**Calculated elastic constant C11, Young's modulus and Fermi velocity of crystals that contain tin**

Calculations with PBEsol in VASP yield the elastic constant C11, Young's modulus and Fermi velocity of the 12 crystals that contain tin in the table.

```
crystal,C11 (GPa),Young's modulus (GPa),mean Fermi velocity (×10⁵ m/s)
Ag2Sn (antifluorite),76.6,9,11.371
InAuSn (half-Heusler),99.6,47,10.864
MgAgPdSn (F-43m),112.5,73,10.808
CuAgSn2 (P-3m1),115.0,80,10.755
LiCdPtSn (F-43m),115.2,82,10.109
LiMgPdSn (F-43m),108.8,107,9.763
GaAuPdSn (P3m1),113.8,44,8.863
MnPd2Sn (Heusler),160.6,84,6.365
NiAu2Sn (P4/mmm),177.9,70,5.131
AuPd2Sn (P4/mmm),207.5,105,4.453
VSnH (P-6m2),207.6,180,2.646
Fe3Sn (Cu3Au type),220.4,184,2.440
```

- On the whole, the elastic constant C11 falls as the Fermi velocity rises, though not in every case.
- An exception is CuAgSn2: its Fermi velocity is higher than that of LiMgPdSn (10.755 ×10⁵ m/s against 9.763 ×10⁵ m/s), yet its elastic constant C11 is higher (115.0 GPa against 108.8 GPa).
- Also contrary to the tendency, LiCdPtSn has a higher Fermi velocity than GaAuPdSn, 10.109 ×10⁵ m/s compared with 8.863 ×10⁵ m/s, while its elastic constant C11, at 115.2 GPa, is higher than the 113.8 GPa found for GaAuPdSn.
- The mean Fermi velocity is 10.978 ×10⁵ m/s for the 3 crystals that contain silver and 6.737 ×10⁵ m/s for all others.
- The Fermi velocity of Ag2Sn, 11.371 ×10⁵ m/s, is the highest in the table, and that of Fe3Sn, 2.440 ×10⁵ m/s, is the lowest.